# A look at the densities of states near the Fermi level of crystals that contain tungsten

I ran PBEsol calculations in FLEUR for 12 crystals that contain tungsten, and the table collects the resulting densities of states near the Fermi level. All structures were first relaxed with LDA, and the calculations start from those. Unlike the other values, the mean atomic mass comes straight from the chemical formula.

\begin{tabular}{lrr}
\hline
crystal & DOS within 0.2 eV of the Fermi level (states/eV per atom) & mean atomic mass (u) \\
\hline
ZrTiW2Si4 (Pmm2) & 0.412 & 77 \\
WMo3N4 (P-3m1) & 0.432 & 66 \\
RuW (P4/mmm) & 0.943 & 142 \\
WC (zinc blende) & 0.477 & 98 \\
WC (WC type) & 0.145 & 98 \\
TaCo3CuW (R3m) & 1.294 & 101 \\
SrWSeO2 (P4/mmm) & 0.546 & 76 \\
WMo (Cmmm) & 0.532 & 140 \\
NbW (Cmmm) & 0.582 & 138 \\
WN (WC type) & 0.485 & 99 \\
WO2 (rutile) & 0.249 & 72 \\
V2W3C2N3 (Pm) & 0.196 & 72 \\
\hline
\end{tabular}

I see a general tendency for the mean atomic mass to be higher when the density of states near the Fermi level is higher. It is a tendency, not a law. The rule does not hold for WMo3N4 compared with WC (WC type). Its density of states near the Fermi level is higher (0.432 states/eV per atom versus 0.145 states/eV per atom), but its mean atomic mass is lower (66 u versus 98 u).

Likewise, SrWSeO2 has a higher density of states near the Fermi level than WC (zinc blende) (0.546 states/eV per atom and 0.477 states/eV per atom), while the mean atomic mass of SrWSeO2, 76 u, is lower than the 98 u of WC (zinc blende). Splitting the table in two, I get a mean density of states near the Fermi level of 0.273 states/eV per atom for the 3 crystals that contain carbon and of 0.608 states/eV per atom for the rest. TaCo3CuW has the highest density of states near the Fermi level here (1.294 states/eV per atom), while WC (WC type) sits at the other end with 0.145 states/eV per atom.